Below are 11 films that contain oxygen. For each, the table gives surface energy and ionisation energy, calculated with PBEsol in VASP.

```
crystal,crystal structure,film,surface energy (J/m²),ionisation energy (eV)
Bi2O3(010),P2_1/c,8.1 Å,0.341,5.10
GaBSO2(010),Ima2,18.0 Å,0.476,6.24
SrCO3(001),Pnma,16.8 Å,0.626,4.49
NaNbO3(10-11),R-3,13.3 Å,0.688,6.53
SrYCoO4(100),I4mm,3.7 Å,0.975,3.23
YNbO4(001),P2/c,10.5 Å,1.024,7.22
HfGeO4(100),Cmmm,9.8 Å,1.090,7.72
LiTaO3(11-20),R3c,10.3 Å,1.335,6.84
HfSiO4(110),I4_1/amd,4.6 Å,1.390,7.88
TaNO(100),P2_1/c,14.7 Å,1.430,6.85
ZnSb2O6(001),P4_2/mnm,4.7 Å,2.214,7.09
```

The highest surface energy belongs to ZnSb2O6(001) (2.214 J/m²). The lowest surface energy belongs to Bi2O3(010) (0.341 J/m²). Ionisation energy and surface energy tend to move together. Where the ionisation energy is higher, the surface energy is mostly higher. GaBSO2(010) goes against this. Its ionisation energy is higher than that of SrYCoO4(100), 6.24 eV against 3.23 eV. Yet its surface energy is lower: 0.476 J/m² against 0.975 J/m².